Computed volume per atom, formation energy and effective hole mass of crystals of space group R-3

This table holds volume per atom, formation energy and effective hole mass of 11 crystals of space group R-3. None of it is measured. I calculated everything with LDA in CP2K 2026.2. Some of these crystals exist only on paper. Whether all of them can be made is not something these calculations show.

```json
[
  {"crystal": "AsI3", "volume per atom (Å³)": 35.1, "formation energy (eV/atom)": -0.62, "hole mass (mₑ)": 0.9},
  {"crystal": "Al3InO6", "volume per atom (Å³)": 9.9, "formation energy (eV/atom)": -2.85, "hole mass (mₑ)": 1.9},
  {"crystal": "SbI3", "volume per atom (Å³)": 38.9, "formation energy (eV/atom)": -0.73, "hole mass (mₑ)": 1.6},
  {"crystal": "MgZrB2O6", "volume per atom (Å³)": 9.7, "formation energy (eV/atom)": -3.07, "hole mass (mₑ)": 2.0},
  {"crystal": "Y2ScAlO6", "volume per atom (Å³)": 10.9, "formation energy (eV/atom)": -3.78, "hole mass (mₑ)": 1.0},
  {"crystal": "MgSnO3", "volume per atom (Å³)": 11.1, "formation energy (eV/atom)": -2.28, "hole mass (mₑ)": 1.9},
  {"crystal": "ZnCdC2O6", "volume per atom (Å³)": 10.0, "formation energy (eV/atom)": -1.61, "hole mass (mₑ)": 1.6},
  {"crystal": "MgGeO3", "volume per atom (Å³)": 9.5, "formation energy (eV/atom)": -2.40, "hole mass (mₑ)": 2.0},
  {"crystal": "MgGeS3", "volume per atom (Å³)": 18.5, "formation energy (eV/atom)": -0.76, "hole mass (mₑ)": 0.6},
  {"crystal": "Zn3CdSe8", "volume per atom (Å³)": 20.7, "formation energy (eV/atom)": -0.33, "hole mass (mₑ)": 0.3},
  {"crystal": "La2ZrZnO6", "volume per atom (Å³)": 12.8, "formation energy (eV/atom)": -3.29, "hole mass (mₑ)": 0.9}
]
```

The volume per atom and the effective hole mass tend to move in opposite directions here. SbI3 and MgGeS3 go against this. SbI3 has the larger volume per atom (38.9 Å³ against 18.5 Å³), yet its effective hole mass is larger: 1.6 mₑ against 0.6 mₑ.